Germanium-doped crystals: substitution energy and maximum gap near the Fermi level

Calculations with PBEsol, performed in GPAW, provide the substitution energy and maximum gap near the Fermi level of the 11 germanium-doped crystals gathered in the following table.

```
crystal      crystal structure                      defect  substitution energy (eV)  max. gap near the Fermi level (eV)
Sr4SnO6                   R-3c  Ge-doped, cell of 44 atoms                     −0.19                                3.02
SiSnC2                    P3m1  Ge-doped, cell of 36 atoms                      0.86                                0.72
Al2Ga2SbAs3               Pmm2  Ge-doped, cell of 32 atoms                      0.67                                0.31
Si4SnC5                   P3m1  Ge-doped, cell of 40 atoms                      1.16                                0.95
LiBC                  P6_3/mmc  Ge-doped, cell of 54 atoms                      4.03                                0.77
ZrHfSi2O8                I-4m2  Ge-doped, cell of 48 atoms                      3.64                                4.70
Al2In2SbP3                  Pm  Ge-doped, cell of 32 atoms                      1.53                                0.71
Al3NO3                    R-3m  Ge-doped, cell of 28 atoms                      8.71                                0.60
Al2InAs3                  C222  Ge-doped, cell of 24 atoms                      1.54                                0.76
AlIn4P5                    I-4  Ge-doped, cell of 30 atoms                      1.62                                0.90
Na2Mg2SbAs                Pmma  Ge-doped, cell of 24 atoms                      1.45                                0.82
```

At one end of the range stands Ge-doped ZrHfSi2O8, with a maximum gap near the Fermi level of 4.70 eV, and at the other Ge-doped Al2Ga2SbAs3, with 0.31 eV. The substitution energy does not follow the maximum gap near the Fermi level in any recognizable way across these crystals. The mean maximum gap near the Fermi level is 2.77 eV among the 3 crystals that contain oxygen and 0.74 eV among the remaining ones. Each defect is treated as neutral, and its energy is defined relative to the pure elements, with which atoms are exchanged.